## Crystals of space group P4/mmm: elastic constant C33, Grüneisen parameter and minimum optical phonon frequency

The following table gives calculated elastic constant C33, Grüneisen parameter and minimum optical phonon frequency for 10 crystals of space group P4/mmm. The calculations used r2SCAN and were carried out with VASP.

\begin{tabular}{lrrr}
\hline
crystal & C33 (GPa) & Grüneisen parameter at 300 K & min. optical phonon at Γ (cm⁻¹) \\
\hline
SrAuO2 & 135 & 2.0 & 68.99 \\
K2PtCl4 & 26 & 1.3 & 88.70 \\
K2PdCl4 & 26 & 1.4 & 88.79 \\
K2NiCl4 & 28 & 1.2 & 91.52 \\
SrAgO2 & 142 & 1.8 & 98.84 \\
TaPt & 461 & 2.3 & 115.98 \\
TaPd & 358 & 2.2 & 126.19 \\
TaRh & 419 & 2.4 & 137.15 \\
SrCuO2 & 180 & 1.6 & 152.18 \\
TiAl & 186 & 1.3 & 280.83 \\
\hline
\end{tabular}

In general, a larger Grüneisen parameter is accompanied by a higher elastic constant C33, with some exceptions. The tendency does not hold for SrAuO2 and TiAl. Although the Grüneisen parameter of SrAuO2 is larger (2.0 compared with 1.3), its elastic constant C33, 135 GPa, is lower than that of TiAl, 186 GPa. Averaged over the 3 crystals that contain tantalum, the Grüneisen parameter is 2.3, while the remaining crystals average 1.5.